Calculated band gap and density of crystals that contain zinc

For 7 crystals that contain zinc, the band gap and density were calculated with r2SCAN, using the unnamed plane-wave code, and are collected in the following table.

| crystal | structure | band gap (eV) | density (g/cm³) |
|---|---|---|---|
| ZnPb2Te2Se | I4/mmm | 0.21 | 7.20 |
| ZnGa2PbO6 | P-6m2 | 0.00 | 7.06 |
| ZnIn2SnO6 | R3 | 1.89 | 7.02 |
| Zn2CdTe2Se | Cm | 1.23 | 5.61 |
| ZnAg2SiSe4 | I-4 | 1.40 | 5.38 |
| Mg2Zn4Te3S3 | Cm | 1.24 | 4.33 |
| KZnF3 | cubic perovskite | 4.64 | 4.05 |

The density ranges from 4.05 g/cm³ for KZnF3 to 7.20 g/cm³ for ZnPb2Te2Se. A tendency can be seen for the density to be lower where the band gap is larger. Against this tendency, ZnIn2SnO6 has a larger band gap than Mg2Zn4Te3S3 (1.89 eV against 1.24 eV) and still a higher density (7.02 g/cm³ against 4.33 g/cm³). Whether all of these crystals can actually be made is not shown by such calculations, and some exist only on paper.